Computed net spin moments per atom for a set of crystals of space group C2/m that contain iron

The net spin moments per atom in this table belong to 10 crystals of space group C2/m that contain iron and result from calculations with SCAN in VASP. All calculations use geometries relaxed beforehand with PBEsol. You do not need a calculation for the mean atomic mass, since the formula already gives it.

```
crystal     net moment per atom (μB)  mean atomic mass (u)
LiFeS2O8                       0.417                  21.2
FeNiO2                         0.000                  36.6
Fe2SO                          0.000                  39.9
La2AlFeO6                      0.500                  45.7
MnFe2                          0.000                  55.5
FeCo4                          1.943                  58.3
SrScFe4Ge4                     0.884                  64.6
SrZrFe4Ge4                     0.901                  69.3
KBaFe4As4                      0.809                  69.9
SrHfFe4Ge4                     0.877                  78.0
```

You can see a tendency for the net spin moment per atom to be larger where the mean atomic mass is higher. The tendency breaks for KBaFe4As4 and FeCo4. With 69.9 u against 58.3 u, the mean atomic mass of KBaFe4As4 is higher, yet its net spin moment per atom (0.809 μB) is smaller than that of FeCo4 (1.943 μB).

Fe2SO likewise departs from the pattern when you set it beside LiFeS2O8. Its mean atomic mass is higher (39.9 u versus 21.2 u), but its net spin moment per atom is smaller, with 0.000 μB against 0.417 μB. The 4 crystals that contain oxygen have a mean net spin moment per atom of 0.229 μB. The others average 0.902 μB.